We calculate the longitudinal speed of sound, minimum optical phonon frequency and Debye temperature of 11 crystals that contain hafnium with PET-OMat-S, using UPET, and collect the results in the table below.

```
crystal      structure  longitudinal speed of sound (km/s)  min. optical phonon at Γ (cm⁻¹)  elastic Debye temperature (K)
Hf4Si3Ge          P2/m                                 4.1                            -77.6                            255
HfNi4Sn          F-43m                                 4.7                            -28.0                            328
Hf2NbNiSi4          Pm                                 4.9                             89.9                            340
HfMn3Fe3Ge6         P2                                 5.3                             73.9                            423
Hf4CN2          I4/mmm                                 5.3                            123.5                            421
HfNiSi4           R-3m                                 5.9                            111.3                            429
HfVMo2O8          C222                                 6.1                            117.8                            332
ZrHf2MoN4         P2/m                                 6.2                            -98.5                            487
HfNbO4            Cmmm                                 6.5                            100.5                            478
Sr2HfCrO6       P4/mmm                                 6.6                           -124.0                            534
Hf2Ti2C3N         R-3m                                 7.1                             87.0                            629
```

Of all entries, Hf2Ti2C3N shows the highest Debye temperature (629 K) and Hf4Si3Ge the lowest (255 K). Sort the table by longitudinal speed of sound, and the Debye temperature mostly increases along with it.

The tendency breaks for HfVMo2O8 and HfMn3Fe3Ge6. With 6.1 km/s against 5.3 km/s, the longitudinal speed of sound of HfVMo2O8 is higher, yet its Debye temperature (332 K) is lower than that of HfMn3Fe3Ge6 (423 K). The longitudinal speed of sound is 6.1 km/s for HfVMo2O8 and 6.2 km/s for ZrHf2MoN4, almost equal. The Debye temperature, however, is 332 K for HfVMo2O8 and 487 K for ZrHf2MoN4. The 3 crystals that contain nitrogen have a mean Debye temperature of 512 K. The others average 390 K. In this table, a negative frequency stands for an imaginary one. An imaginary frequency tells you that the structure is not stable in this form.